Point defects in crystals that contain aluminium: maximum atomic spin moment, outward shift of the neighbours and maximum shift of a host atom

For 12 point defects in crystals that contain aluminium, we calculated the maximum atomic spin moment, outward shift of the neighbours and maximum shift of a host atom. The calculations used PBEsol and were carried out in GPAW 26.7.0.

```
crystal    crystal structure                                                              defect  max. spin moment of an atom (μB)  mean outward shift of neighbours (Å)  max. shift of a host atom (Å)
Al6As5P                   Pm                   As-on-Al antisite (site 5 of 6), cell of 24 atoms                             0.001                                 0.100                           0.12
Al2AsP                 P-4m2                                         P vacancy, cell of 63 atoms                             0.042                                -0.224                           0.25
Al4AsP3                   Cm                                        As vacancy, cell of 31 atoms                             0.052                                -0.258                           0.45
Al5InN6                   R3                           N vacancy (site 4 of 4), cell of 23 atoms                             0.056                                 0.033                           0.04
AlP                     Imm2  P vacancy, −1% biaxial strain in the (110) plane, cell of 31 atoms                             0.077                                -0.237                           0.33
AlBN2                    R3m                           N vacancy (next to 1 B), cell of 27 atoms                             0.084                                 0.517                           0.52
Al3Ga4As7                R3m                          Ga vacancy (site 3 of 4), cell of 41 atoms                             0.098                                -0.261                           0.31
Al2Ga3As5                R3m                          Al vacancy (site 1 of 2), cell of 29 atoms                             0.106                                -0.247                           0.30
AlAs             zinc blende                                 Al-on-As antisite, cell of 54 atoms                             0.197                                 0.090                           0.09
Al3InO6                   R3                          Al vacancy (site 2 of 3), cell of 39 atoms                             0.217                                 0.197                           0.28
Al9Co7                 Pm-3m                          Co vacancy (site 2 of 3), cell of 31 atoms                             0.251                                -0.049                           0.08
TiAlCo4                F-43m                                        Al vacancy, cell of 23 atoms                             0.717                                -0.019                           0.16
```

The maximum atomic spin moment is largest for the Al vacancy in TiAlCo4 (0.717 μB) and smallest for the As-on-Al antisite in Al6As5P (0.001 μB). For this set of crystals, the maximum shift of a host atom does not track the maximum atomic spin moment.